For 9 crystals that contain zinc, the band gaps were calculated with TASK, using VASP 6.6.1, and are collected in the table below. Before these calculations, the structures had been relaxed with PBEsol. The mean atomic mass is not a result of the calculations. It follows directly from the chemical formula.

| crystal | mean atomic mass (u) | band gap (eV) |
|---|---|---|
| ZnSiO3 (R-3) | 28.29 | 5.89 |
| ZnGeO3 (R-3) | 37.20 | 4.12 |
| ZnO (wurtzite) | 40.69 | 2.13 |
| ZnBeGeSnP4 (I-4) | 48.70 | 1.44 |
| ZnCd5O6 (P31m) | 60.29 | 1.02 |
| Zn3Cd5S8 (Cm) | 63.42 | 2.96 |
| ZnSe (P6_3mc) | 72.18 | 2.96 |
| ZnTe (rock salt) | 96.49 | 0.00 |
| ZnSn4Te4Se (R3m) | 112.96 | 0.00 |

Among the crystals, 4 contain oxygen. Their mean band gap is 3.29 eV, while the other crystals have a mean of 1.47 eV. The band gap mostly runs against the mean atomic mass: crystals with a higher mean atomic mass generally show a smaller band gap. An exception can be seen in ZnSe and ZnBeGeSnP4. With a mean atomic mass of 72.18 u against 48.70 u, ZnSe has the higher mean atomic mass, and still its band gap is larger: 2.96 eV against 1.44 eV for ZnBeGeSnP4.